Formation energy, effective hole mass, minimum direct gap and volume per atom computed for a set of crystals that contain boron

Calculations with PBE in VASP 6.6.1 gave the formation energy, effective hole mass, minimum direct gap and volume per atom of the 11 crystals that contain boron listed here.

| crystal | structure | formation energy (eV/atom) | hole mass (mₑ) | minimum direct gap (eV) | volume per atom (Å³) |
|---|---|---|---|---|---|
| YGa2BN4 | Pm | -0.5803 | 1.3 | 1.933 | 11.5 |
| LiPbBO4 | I-4 | -1.6864 | 2.8 | 1.652 | 12.2 |
| AlInB2N4 | R3m | -0.3314 | 0.8 | 0.779 | 9.5 |
| Mg3B2Se6 | Pnnm | -0.6687 | 1.0 | 1.426 | 22.0 |
| InBN2 | R-3m | 0.9322 | 0.5 | 0.613 | 9.1 |
| PbBIF4 | F-43m | -2.1969 | 1.5 | 2.841 | 17.9 |
| Sc2Ga3BN6 | Cm | -0.7512 | 0.7 | 2.129 | 11.4 |
| LaY3B4O12 | R32 | -3.1118 | 1.9 | 4.090 | 12.9 |
| Sc3Al2BN6 | P3m1 | -1.1708 | 1.8 | 2.699 | 11.9 |
| ZrZnB2O6 | R-3 | -2.5057 | 1.3 | 4.053 | 10.3 |
| B6As5N | P31m | 0.0031 | 0.3 | 1.571 | 12.4 |

LiPbBO4 had the largest effective hole mass in the table (2.8 mₑ), and B6As5N had the smallest effective hole mass (0.3 mₑ). Crystals with a larger effective hole mass mostly had a lower formation energy. One exception was Sc3Al2BN6: its effective hole mass was larger than that of ZrZnB2O6 (1.8 mₑ against 1.3 mₑ), yet its formation energy was higher (-1.1708 eV/atom against -2.5057 eV/atom). Another exception was found for YGa2BN4 and Sc2Ga3BN6. The effective hole mass of YGa2BN4, 1.3 mₑ, was larger than that of Sc2Ga3BN6, 0.7 mₑ, but the formation energy of YGa2BN4, -0.5803 eV/atom, was higher than that of Sc2Ga3BN6, -0.7512 eV/atom. The 3 crystals that contain oxygen had a mean effective hole mass of 2.0 mₑ, the others one of 1.0 mₑ. Whether each of these crystals can actually be made was not shown by the calculations. Some of them exist only on paper.